Calculated values of volume per atom and band gap for crystals that contain carbon

The table lists the volume per atom and band gap of 14 crystals that contain carbon, which we calculate with rVV10 in the unnamed code. We take the mean atomic mass from the formula, not from the calculations.

| crystal | mean atomic mass (u) | volume per atom (Å³) | band gap (eV) |
|---|---|---|---|
| MgH6C2 (P2_1/c) | 6 | 8.545 | 3.360 |
| CaH6C2 (P2_1/c) | 8 | 9.212 | 3.123 |
| H8C16O3 (P2_12_12_1) | 9 | 9.810 | 2.775 |
| H8C13S (P2/c) | 9 | 10.200 | 2.339 |
| Si7GeC8 (P3m1) | 23 | 10.823 | 2.121 |
| AgCNO (Cmcm) | 37 | 15.305 | 1.880 |
| H3C8N2O2 (P2_1) | 11 | 10.562 | 1.290 |
| H13C16NO2 (P-1) | 8 | 8.637 | 0.805 |
| SnGeSiC (P3m1) | 58 | 18.894 | 0.000 |
| Si4GeC3 (R3m) | 28 | 13.859 | 0.000 |
| LiAuB2C2 (P-3m1) | 42 | 10.827 | 0.000 |
| Ta2Si4C5 (R-3m) | 49 | 11.555 | 0.000 |
| Ge2Te5SeC (P3m1) | 97 | 26.985 | 0.000 |
| ScC (rock salt) | 28 | 12.985 | 0.000 |

For the remaining crystals the mean band gap is 0.500 eV, while for the 6 that contain hydrogen it is 2.282 eV. As a tendency, the table pairs a higher mean atomic mass with a smaller band gap. Si7GeC8 and H13C16NO2 go against this tendency. The mean atomic mass of Si7GeC8 is higher (23 u against 8 u), yet its band gap is larger (2.121 eV against 0.805 eV).

Calculations of this kind do not show whether all of these crystals can be made, and some exist only on paper.